### Crystals of three elements: bulk modulus, mean nearest-neighbour distance, density and Young's modulus

Calculations with GFN1-xTB in tblite give the bulk modulus, mean nearest-neighbour distance, density and Young's modulus of the 8 crystals of three elements shown in the table.

| crystal | structure | bulk modulus (GPa) | mean nearest-neighbour distance (Å) | density (g/cm³) | Young's modulus (GPa) |
|---|---|---|---|---|---|
| Ga4SbAs3 | P6_3mc | 56.7 | 2.521 | 5.1 | 70.41 |
| GaAlAs2 | Pmc2_1 | 61.5 | 2.435 | 4.5 | 76.21 |
| In3AsP2 | C222_1 | 62.4 | 2.590 | 4.9 | 57.12 |
| Si5GeSn2 | R3m | 69.8 | 2.447 | 3.8 | 75.04 |
| Al3AsP2 | P-3m1 | 87.5 | 2.546 | 3.5 | 103.36 |
| In4AsP3 | R-3m | 97.3 | 2.690 | 6.6 | 119.59 |
| LiHgC12 | P6/mmm | 107.3 | 1.668 | 3.4 | 159.28 |
| Ti3SiC4 | P-43m | 172.7 | 1.922 | 3.9 | 119.48 |

- At one end of the bulk modulus range stands Ti3SiC4 with 172.7 GPa. At the other end stands Ga4SbAs3 with 56.7 GPa.
- Crystals with a higher Young's modulus tend to have a higher bulk modulus as well.
- The trend does not hold for every pair. Ga4SbAs3 has the higher Young's modulus (70.41 GPa against 57.12 GPa), yet its bulk modulus is lower than that of In3AsP2 (56.7 GPa against 62.4 GPa).